**Calculated defect formation energy and outward shift of the neighbours of point defects in crystals that contain copper**

Using UPET 0.3.1 with PET-OMat-S, the defect formation energy and outward shift of the neighbours were calculated for 13 point defects in crystals that contain copper, and the results are gathered in the table.

```
crystal      crystal structure                                                                  defect  defect formation energy (eV)  mean outward shift of neighbours (Å)
SrCaCu2P2                P-3m1                                            Ca vacancy, cell of 23 atoms                         3.532                                 −0.02
Al4Cu9                   P-43m                              Cu vacancy (site 4 of 6), cell of 51 atoms                         0.359                                 −0.08
AlCuRu                    Fmmm                                            Cu vacancy, cell of 23 atoms                         0.735                                 −0.08
LaYCuO4                   I4mm                                            La vacancy, cell of 34 atoms                        12.102                                  0.11
Cu3Ag2Se4                P-43m                       Cu-on-Ag antisite (site 2 of 2), cell of 36 atoms                        −0.484                                 −0.16
CuIr                   WC type                                            Cu vacancy, cell of 35 atoms                         1.094                                 −0.03
SrCu2Sb2                P4/nmm                              Cu vacancy (4-fold site), cell of 29 atoms                         0.127                                 −0.01
GaCuS2                    P3m1  Cu vacancy, −4.5% biaxial strain in the (0001) plane, cell of 35 atoms                        −0.165                                 −0.15
Mg3Cu2As2Te             P4/mmm                                            Cu vacancy, cell of 31 atoms                        −0.209                                 −0.04
Co2CuS4                 spinel                                      Cu-on-S antisite, cell of 28 atoms                         1.998                                  0.14
Al4InCuS8                  R3m                              S vacancy (next to 4 Al), cell of 27 atoms                         3.750                                 −0.01
Al2CuAg2                  Immm                                     Cu-on-Al antisite, cell of 35 atoms                         0.124                                 −0.04
In4CuAg                   I422                                     Cu-on-In antisite, cell of 24 atoms                         0.499                                 −0.02
```

Broadly, crystals with a higher defect formation energy also tend to have a larger outward shift of the neighbours. The Cu vacancy in CuIr does not fit this tendency: its defect formation energy is higher than that of the Cu vacancy in SrCu2Sb2 (1.094 eV against 0.127 eV), yet its outward shift of the neighbours is smaller (−0.03 Å against −0.01 Å). Among these crystals, the La vacancy in LaYCuO4 has the highest defect formation energy at 12.102 eV, while the Cu-on-Ag antisite in Cu3Ag2Se4 has the lowest at −0.484 eV.